The minimum direct gaps below are computed values. We got them with PBEsol0 in VASP, for 8 crystals of three elements. Before these runs, the structures had already been relaxed, using PBE. Don't count the mean atomic mass as a result. It comes from the formula alone.

| crystal | structure | mean atomic mass (u) | minimum direct gap (eV) |
|---|---|---|---|
| MgHgSe2 | P3m1 | 96 | 1.6 |
| MgCdSe2 | P3m1 | 74 | 2.8 |
| MgHgO2 | P3m1 | 64 | 1.5 |
| MgZnSe2 | P3m1 | 62 | 3.2 |
| Y2GaN3 | P3m1 | 48 | 2.6 |
| SrZrO3 | Imma | 45 | 5.9 |
| SiGeO4 | P2 | 27 | 6.8 |
| CaTiO3 | cubic perovskite | 27 | 4.5 |

Put the mean atomic mass next to the minimum direct gap. Mostly, when one goes up, the other goes down. But look at MgHgSe2 and MgHgO2. MgHgSe2 has the higher mean atomic mass, 96 u against 64 u. Yet its minimum direct gap is larger: 1.6 eV against 1.5 eV. Which crystal has the largest minimum direct gap? That's SiGeO4, at 6.8 eV. The smallest belongs to MgHgO2, at 1.5 eV. Average the minimum direct gap over the 4 crystals that contain magnesium. You get 2.3 eV. Over the rest, 5.0 eV. Here's a series where just one element moves down its group: MgZnSe2 3.2 eV, MgCdSe2 2.8 eV, MgHgSe2 1.6 eV. Each step lowers the minimum direct gap.